## Computed mean nearest-neighbour distance and work function across films with (010) faces that contain molybdenum

We report here the mean nearest-neighbour distance and work function of 8 films with (010) faces that contain molybdenum. Each value comes from a PBEsol calculation run in Quantum ESPRESSO.

| crystal | crystal structure | film | mean nearest-neighbour distance (Å) | work function (eV) |
|---|---|---|---|---|
| TiNbMo2(010) | – | 9 Å, Nb at the surface | 2.645 | 4.77 |
| TaWMo(010) | Fmm2 | 4.5 Å | 2.599 | 4.67 |
| TaNbW2Mo2(010) | Amm2 | 4.5 Å | 2.599 | 4.63 |
| NbW2Mo2(010) | Fmm2 | 4.5 Å | 2.558 | 4.60 |
| WMo4(010) | Fmmm | 4.4 Å | 2.550 | 4.55 |
| TiMo2(010) | P2_1/m | 4.4 Å | 2.507 | 4.47 |
| TiCuMo2(010) | – | 9 Å, Cu at the surface | 2.544 | 4.35 |
| Li2VMoO4(010) | C2/m | 6.9 Å | 1.951 | 3.20 |

Of all entries, Li2VMoO4(010) shows the smallest mean nearest-neighbour distance, 1.951 Å, and TiNbMo2(010) the largest, 2.645 Å. When the crystals are compared pairwise, the one with the larger work function mostly has the larger mean nearest-neighbour distance too. Not every pair follows the rule. For TiMo2(010) the work function is 4.47 eV and for TiCuMo2(010) it is 4.35 eV, yet the mean nearest-neighbour distance of TiMo2(010) (2.507 Å) is smaller than that of TiCuMo2(010) (2.544 Å).